**Data: volumes per atom of crystals of space group P4/nmm**

Below are volumes per atom for 11 crystals of space group P4/nmm. The values were computed with SevenNet-l3i5, using SevenNet 0.13.0. Mean atomic mass: from the formula, not from the calculations.

| crystal | mean atomic mass (u) | volume per atom (Å³) |
|---|---|---|
| CuGeO2 | 42 | 14.7 |
| TiTa | 114 | 17.7 |
| LuClO | 75 | 19.1 |
| NaCuSe | 55 | 19.2 |
| PrAl2Au2 | 118 | 20.8 |
| NaZnAs | 54 | 20.9 |
| LiAl2Hg2 | 92 | 21.7 |
| BaClF | 64 | 24.3 |
| PbBrF | 102 | 25.1 |
| SrSnP | 79 | 29.1 |
| KMgSb | 62 | 32.8 |

Of the crystals listed, KMgSb has the largest volume per atom and CuGeO2 the smallest. Sorting by volume per atom gives no clear pattern in mean atomic mass. For PrAl2Au2 and NaZnAs, volume per atom is almost the same (20.8 Å³, 20.9 Å³), while mean atomic mass is clearly not (118 u, 54 u).